The table below lists the Fermi velocity and density of states near the Fermi level of 9 crystals that contain nitrogen, calculated with AM05 in VASP. The geometries were not relaxed in these calculations but taken from an earlier relaxation with PBEsol.

```json
[
  {"crystal": "Co2BrN (P3m1)", "mean Fermi velocity (×10⁵ m/s)": 1.7, "DOS within 0.2 eV of the Fermi level (states/eV per atom)": 1.07},
  {"crystal": "TaCrN2 (Cm)", "mean Fermi velocity (×10⁵ m/s)": 3.1, "DOS within 0.2 eV of the Fermi level (states/eV per atom)": 0.65},
  {"crystal": "FeN (zinc blende)", "mean Fermi velocity (×10⁵ m/s)": 3.7, "DOS within 0.2 eV of the Fermi level (states/eV per atom)": 0.64},
  {"crystal": "WMoN2 (P3m1)", "mean Fermi velocity (×10⁵ m/s)": 3.7, "DOS within 0.2 eV of the Fermi level (states/eV per atom)": 0.64},
  {"crystal": "CrWN2 (Cm)", "mean Fermi velocity (×10⁵ m/s)": 3.8, "DOS within 0.2 eV of the Fermi level (states/eV per atom)": 0.55},
  {"crystal": "CdN2 (P6/mmm)", "mean Fermi velocity (×10⁵ m/s)": 3.8, "DOS within 0.2 eV of the Fermi level (states/eV per atom)": 0.25},
  {"crystal": "CrMoN2 (Cm)", "mean Fermi velocity (×10⁵ m/s)": 3.9, "DOS within 0.2 eV of the Fermi level (states/eV per atom)": 0.53},
  {"crystal": "HfTiCN (R3m)", "mean Fermi velocity (×10⁵ m/s)": 6.7, "DOS within 0.2 eV of the Fermi level (states/eV per atom)": 0.30},
  {"crystal": "Al2PN (R-3m)", "mean Fermi velocity (×10⁵ m/s)": 8.2, "DOS within 0.2 eV of the Fermi level (states/eV per atom)": 0.21}
]
```

In most cases, a crystal with a higher Fermi velocity has a lower density of states near the Fermi level. CrMoN2 and CdN2 run against this tendency. CrMoN2 has the higher Fermi velocity of the two (3.9 ×10⁵ m/s against 3.8 ×10⁵ m/s), yet its density of states near the Fermi level is higher (0.53 states/eV per atom against 0.25 states/eV per atom). Of the crystals in the table, Co2BrN has the highest density of states near the Fermi level (1.07 states/eV per atom) and Al2PN the lowest (0.21 states/eV per atom).